The table below lists the surface energy, work function and mean nearest-neighbour distance of 12 films that contain molybdenum, as calculated with PBEsol in VASP.

```
crystal         crystal structure    film  surface energy (J/m²)  work function (eV)  mean nearest-neighbour distance (Å)
MoSiO4(100)                  Cmmm   6.3 Å                   1.01                5.45                               1.8185
WMoN(100)                   I-4m2   8.5 Å                   2.26                4.14                               2.0708
ZrMoN2(11-20)               P-6m2   5.9 Å                   2.38                3.78                               2.0783
Ni2Mo(110)                   Immm   4.2 Å                   2.46                4.91                               2.4450
MoSi2(001)                 I4/mmm   3.9 Å                   2.58                4.42                               2.4775
NbMoAs2(11-20)              P-6m2   9.5 Å                   1.43                4.37                               2.5198
NiMo(101)                  P4/mmm   6.4 Å                   2.61                5.03                               2.5596
W3Mo2(010)                   Fmmm   4.4 Å                   3.26                4.64                               2.5651
WMo(010)                     Imma   4.4 Å                   3.21                4.60                               2.5653
TaMo2(001)                   Cmcm   9.0 Å                   3.06                4.60                               2.6766
NbW2Mo2(010)                 Fmmm   9.0 Å                   3.16                4.71                               2.6785
WMo2(001)                    Fmmm  20.2 Å                   3.17                4.62                               2.6812
```

The largest work function in this set belongs to MoSiO4(100) (5.45 eV), and the smallest work function belongs to ZrMoN2(11-20) (3.78 eV). In this table, surface energy and work function show no clear relation to each other.